# Calculated elastic constant C13 and Poisson's ratio of crystals of space group P-3m1

Each row gives the calculated elastic constant C13 and Poisson's ratio of one of 8 crystals of space group P-3m1 (SevenNet-l3i5, SevenNet).

| crystal | C13 (GPa) | Poisson's ratio |
|---|---|---|
| ZrMoN2 | 320.64 | 0.380 |
| Al3CuRh | 89.61 | 0.359 |
| TiNb2N3 | 240.84 | 0.356 |
| ZrVN2 | 244.00 | 0.351 |
| CdPb2Te3 | 31.14 | 0.335 |
| Sc2GaN3 | 95.30 | 0.318 |
| Dy2CF2 | 75.19 | 0.304 |
| ZrCrSb2 | 50.88 | 0.300 |

The highest Poisson's ratio belongs to ZrMoN2 (0.380), the lowest to ZrCrSb2 (0.300). The Poisson's ratio mostly rises with the elastic constant C13: a higher elastic constant C13 tends to come with a higher Poisson's ratio.

The trend fails for ZrVN2 against Al3CuRh. With the higher elastic constant C13 (244.00 GPa against 89.61 GPa), ZrVN2 has the lower Poisson's ratio (0.351 against 0.359). Dy2CF2 and CdPb2Te3 form one more exception, as Dy2CF2 has the higher elastic constant C13 of the two (75.19 GPa and 31.14 GPa) but a lower Poisson's ratio (0.304 and 0.335). The 4 crystals that contain nitrogen average 0.351 in Poisson's ratio, the others 0.325.